### Results for crystals of space group Cm that contain oxygen: density and mean nearest-neighbour distance

Here we collect 15 crystals of space group Cm that contain oxygen and their density and mean nearest-neighbour distance. Every value was calculated with MACE-MPA-0, using MACE.

| crystal | density (g/cm³) | mean nearest-neighbour distance (Å) |
|---|---|---|
| Zn2MoSiO7 | 4.351 | 1.77 |
| Li3Al2GaO6 | 3.108 | 1.80 |
| NbGa2SbO8 | 5.159 | 1.92 |
| Mg2ZnCdCu2O6 | 4.847 | 2.00 |
| Sc3GaO6 | 4.196 | 2.01 |
| MgZnSn2O6 | 5.476 | 2.01 |
| Ba2SrTi4PbO12 | 6.049 | 2.04 |
| MgSnBi2O6 | 7.599 | 2.05 |
| Mg2ZnCd3O6 | 5.239 | 2.05 |
| ZnGeSn2O4 | 5.365 | 2.08 |
| BaSrTiPbO6 | 6.741 | 2.14 |
| LuY2ScO6 | 5.709 | 2.14 |
| MgHg5O6 | 8.929 | 2.19 |
| ZnCd5O6 | 6.529 | 2.20 |
| Lu3YO6 | 9.076 | 2.22 |

On the whole, the mean nearest-neighbour distance and the density go up together: a larger mean nearest-neighbour distance tends to come with a higher density. ZnGeSn2O4 and Ba2SrTi4PbO12 do not follow this. The mean nearest-neighbour distance of ZnGeSn2O4 is larger (2.08 Å versus 2.04 Å), but its density of 5.365 g/cm³ is lower than the 6.049 g/cm³ of Ba2SrTi4PbO12. The mean density is 4.154 g/cm³ for the 3 crystals that contain gallium and 6.326 g/cm³ for all other crystals in the table.